The table lists the density and mean nearest-neighbour distance of 8 crystals of space group Cmmm that contain oxygen, which we calculate with PBEsol in VASP. We compute the mean atomic mass from the formula rather than from the simulations.

| crystal | mean atomic mass (u) | density (g/cm³) | mean nearest-neighbour distance (Å) |
|---|---|---|---|
| W2S3O3 | 64 | 5.7 | 2.0627 |
| VSnO4 | 39 | 5.9 | 1.9424 |
| Bi2O5 | 71 | 7.0 | 2.1009 |
| HfNb2Pb3O9 | 75 | 9.3 | 2.1821 |
| WMo2O9 | 43 | 4.8 | 1.8976 |
| VGeO4 | 31 | 5.4 | 1.8979 |
| VPbO4 | 54 | 7.4 | 1.9479 |
| VSbSe2O2 | 60 | 5.9 | 2.1260 |

Sorting by mean atomic mass, we find that the mean nearest-neighbour distance mostly rises along with it. A case that does not fit is the comparison of W2S3O3 (mean atomic mass 64 u, mean nearest-neighbour distance 2.0627 Å) with VSbSe2O2 (mean atomic mass 60 u, mean nearest-neighbour distance 2.1260 Å), where the higher mean atomic mass is accompanied by a smaller mean nearest-neighbour distance. The mean nearest-neighbour distance spans from 1.8976 Å for WMo2O9 to 2.1821 Å for HfNb2Pb3O9.